Below you will find 6 crystals that contain lutetium, together with their formation energy and effective electron mass. These numbers were calculated using ABINIT 10.8.3 and PBEsol.

| crystal | formation energy (eV/atom) | electron mass (mₑ) |
|---|---|---|
| LaLuO3 (P-3m1) | −3.452 | 1.5 |
| La2LuAlO6 (C2/m) | −3.433 | 1.1 |
| LaLuAl2O6 (I-42m) | −3.354 | 0.7 |
| LuAgS2 (R-3m) | −1.282 | 0.6 |
| LuGaO3 (P6_3/mmc) | −2.776 | 0.3 |
| LuAlGa2O6 (Cm) | −2.573 | 0.3 |

In most cases, a crystal whose formation energy is higher has a smaller effective electron mass. Compare LuAgS2 with LuGaO3. Although LuAgS2 has the higher formation energy of the two (−1.282 eV/atom and −2.776 eV/atom), its effective electron mass of 0.6 mₑ is larger than the 0.3 mₑ of LuGaO3.